## Crystals of the WC type: calculated lattice parameter c and Fermi velocity

For 13 crystals of the WC type, we calculated the lattice parameter c and Fermi velocity with PBEsol, using Quantum ESPRESSO 7.5. The results are given below.

| crystal | c (Å) | mean Fermi velocity (×10⁵ m/s) |
|---|---|---|
| YZr | 5.33 | 2.60 |
| LaY | 5.81 | 2.77 |
| TiAl | 4.62 | 2.95 |
| NbCo | 4.21 | 3.22 |
| ZrGa | 4.71 | 3.42 |
| TaC | 2.86 | 3.77 |
| CoPt | 4.21 | 3.83 |
| LiIr | 4.36 | 4.46 |
| InNi | 3.92 | 5.17 |
| AlNi | 3.79 | 6.27 |
| InPd | 4.13 | 7.55 |
| InAu | 3.44 | 10.44 |
| SiC | 2.55 | 10.85 |

Where the lattice parameter c is larger, the Fermi velocity is usually lower. Compared with TaC, InPd has a larger lattice parameter c (4.13 Å against 2.86 Å) but a higher Fermi velocity (7.55 ×10⁵ m/s against 3.77 ×10⁵ m/s), contrary to the trend.